For 11 crystals of space group P2/m we ran MACE-MPA-0 calculations in MACE 0.3.16. The table shows the resulting minimum optical phonon frequency and density.

```
crystal       min. optical phonon at Γ (cm⁻¹)  density (g/cm³)
Zr2HfNbO8                              -194.7              7.3
La2Fe3Ru3Si4                            -91.4              7.4
TaNb7N8                                 -58.2              8.8
Ni5Si3Ge2                               -49.9              7.0
Zn4SiSnO8                               -33.9              5.9
ZnFe6Sn                                 -28.9              8.0
Cu3AuSn4                                 30.4              8.7
NiPtMo2                                  47.7             12.7
AgW3                                     48.5             17.0
In4Co7Au                                 54.4             10.2
CoNi2Cu                                 109.3              8.9
```

CoNi2Cu comes out on top in minimum optical phonon frequency, at 109.3 cm⁻¹, while Zr2HfNbO8 sits at the bottom with -194.7 cm⁻¹. On the whole, a higher density goes with a higher minimum optical phonon frequency in this table. Expect some exceptions.

Compare La2Fe3Ru3Si4 with Zn4SiSnO8: La2Fe3Ru3Si4 has a higher density (7.4 g/cm³ versus 5.9 g/cm³), and still its minimum optical phonon frequency of -91.4 cm⁻¹ is lower than the -33.9 cm⁻¹ of Zn4SiSnO8. TaNb7N8 and CoNi2Cu almost match in density, at 8.8 g/cm³ and 8.9 g/cm³, but differ clearly in minimum optical phonon frequency, at -58.2 cm⁻¹ and 109.3 cm⁻¹. Negative values in this phonon table are the usual way of writing imaginary frequencies. If you see one, the structure is not stable as it stands.